We calculate the density and volume per atom of 11 crystals of space group Cm. We use PET-OMat-S and run the calculations in UPET. The table below shows the results. The formula fixes the mean atomic mass. The calculations do not produce it.

| crystal | density (g/cm³) | volume per atom (Å³) | mean atomic mass (u) |
|---|---|---|---|
| CaNbVO6 | 3.8 | 13.56 | 31.10 |
| AlGa2InP4 | 3.8 | 22.20 | 50.64 |
| Mg2TeS | 3.1 | 28.25 | 52.07 |
| Si5Ge5SnC | 4.2 | 20.75 | 52.86 |
| AlGa3SbAsP2 | 4.3 | 23.66 | 61.85 |
| Al3Ga5As8 | 4.5 | 23.71 | 64.31 |
| Si6Sn5C | 4.8 | 22.28 | 64.51 |
| Al2Ga3InAs5P | 4.5 | 24.12 | 65.29 |
| GaIn3P4 | 4.5 | 24.97 | 67.26 |
| Sn4Te2SeS5 | 4.9 | 27.41 | 80.78 |
| Ta3CN2 | 13.7 | 11.74 | 97.15 |

The mean atomic mass neither rises nor falls in any clear way with the volume per atom here. Group the crystals. Those that contain carbon (3 of them) average 18.26 Å³ in volume per atom. The remaining ones average 23.48 Å³.